Table of density and mean nearest-neighbour distance for elemental crystals

This table gives calculated density and mean nearest-neighbour distance for 8 elemental crystals. The method is PBE+D3(BJ), and the calculations were done in Quantum ESPRESSO.

```
crystal,structure,density (g/cm³),mean nearest-neighbour distance (Å)
In,hcp,7.26,3.2968
Cu,fcc,9.38,2.5153
Ag,fcc,10.61,2.8795
Ge,P6_3/mmc,5.23,2.4618
Cl,Cmce,2.02,2.2733
As,bcc,6.82,2.8723
As,C2/m,6.37,2.6902
Sn,P6_3/mmc,5.58,2.8391
```

The mean nearest-neighbour distance mostly follows the density. A higher density usually comes with a larger mean nearest-neighbour distance. Not every crystal fits. Cu has the higher density (9.38 g/cm³, against 6.82 g/cm³ for As (bcc)) but the smaller mean nearest-neighbour distance (2.5153 Å, against 2.8723 Å). Among these crystals, In has the largest mean nearest-neighbour distance (3.2968 Å) and Cl the smallest mean nearest-neighbour distance (2.2733 Å).